Using CP2K 2026.2 with PBE, we obtained the electron affinity and band gap of 11 films that contain gallium, listed below. Structural relaxation was done separately, with PBEsol.

| crystal | crystal structure | film | electron affinity (eV) | band gap (eV) |
|---|---|---|---|---|
| GaInO3(001) | C2/m | 17.7 Å | 5.93 | 0.6 |
| ScGa2InO6(10-10) | P-3m1 | 5.7 Å | 4.57 | 2.1 |
| GaInSbP(11-20) | R3m | 6.4 Å | 4.55 | 0.3 |
| GaN(110) | zinc blende | 9.6 Å | 4.19 | 1.6 |
| YSc4GaN6(110) | – | 9 Å, Ga at the surface | 4.00 | 0.4 |
| Al3Ga2As3P2(11-20) | R3m | 4.0 Å | 3.82 | 1.9 |
| Al2GaAs3(11-20) | P3m1 | 4.0 Å | 3.77 | 1.8 |
| AlGaIn3As5(010) | Cm | 4.2 Å | 3.59 | 1.6 |
| LiGaO2(11-20) | R-3m | 8.7 Å | 3.34 | 2.6 |
| Sc2AlGaN4(110) | P4/mmm | 4.3 Å | 3.20 | 0.5 |
| Sc4GaN5(110) | C2/m | 11.9 Å | 2.77 | 0.7 |

The band gap is largest for LiGaO2(11-20) (2.6 eV) and smallest for GaInSbP(11-20) (0.3 eV). No clear trend links the band gap to the electron affinity within this table. The 4 crystals that contain nitrogen have a mean band gap of 0.8 eV, compared with 1.6 eV for the rest.